I ran MS2 calculations in GPAW for 6 films with (110) faces, and the table gives their band gap and ionisation energy. The geometries come from a prior relaxation carried out with r2SCAN.

```
crystal       crystal structure             film  band gap (eV)  ionisation energy (eV)
LiCl(110)             rock salt            7.2 Å           5.68                   7.042
LiGaSe2(110)              I-42d           10.4 Å           2.83                   6.245
AlN(110)            zinc blende            7.7 Å           2.60                   5.498
Li2Se(110)         antifluorite           17.0 Å           3.57                   5.403
SnC(110)            zinc blende  5.4 Å, H-capped           2.40                   4.823
TiRhAs(110)        half-Heusler            4.1 Å           0.39                   4.218
```

The ionisation energy and the band gap tend to move together in this set: crystals with a higher ionisation energy usually have a larger band gap. An exception to this is LiGaSe2(110). Its ionisation energy (6.245 eV) is higher than that of Li2Se(110) (5.403 eV), yet its band gap (2.83 eV) is smaller than the 3.57 eV of Li2Se(110). Averaged over the 3 crystals that contain lithium, the band gap is 4.03 eV. For the rest it is 1.80 eV. The largest band gap in the table belongs to LiCl(110) (5.68 eV), the smallest to TiRhAs(110) (0.39 eV).